Calculated maximum zone-centre phonon frequency without LO shift, volume per atom and minimum optical phonon frequency for crystals of space group R3

This entry records maximum zone-centre phonon frequency without LO shift, volume per atom and minimum optical phonon frequency for 12 crystals of space group R3. None of the values are measured: each comes from a PET-MAD-S 1.6 calculation in UPET.

```
crystal      max. phonon at Γ, no LO shift (cm⁻¹)  volume per atom (Å³)  min. optical phonon at Γ (cm⁻¹)
LiV2HO6                                      1238                  9.45                            -1504
V2AgHO6                                      1244                 10.72                            -1498
Cd2SiGeO6                                     748                 10.82                              120
MgCdW2O6                                      739                 11.26                             -173
Zr3Si3N8                                      911                 11.71                              110
W2MoN3                                        720                 11.85                               80
GeSn6C5                                       597                 17.80                               82
ScAl2GaS6                                     377                 18.50                              100
ScAlGa2S6                                     372                 18.71                               89
Si7Sn                                         468                 19.76                              103
Ga2In2As3F3                                   290                 22.21                               21
K3SI                                          221                 43.12                               42
```

- Where the volume per atom is larger, the maximum zone-centre phonon frequency without LO shift is mostly lower, though not in every case.
- V2AgHO6 goes against this: its volume per atom is larger than that of LiV2HO6 (10.72 Å³ against 9.45 Å³), yet its maximum zone-centre phonon frequency without LO shift is higher (1244 cm⁻¹ against 1238 cm⁻¹).
- Volume per atom hardly separates V2AgHO6 from Cd2SiGeO6 (10.72 Å³ and 10.82 Å³), whereas maximum zone-centre phonon frequency without LO shift does so clearly (1244 cm⁻¹ and 748 cm⁻¹).
- Of the crystals listed, K3SI has the largest volume per atom, at 43.12 Å³, whilst LiV2HO6 has the smallest, at 9.45 Å³.

Imaginary phonon frequencies are shown in the table as negative values. Any such value means the structure is unstable in the form given. These results do not establish that each crystal can be made. Some have only ever been proposed on paper.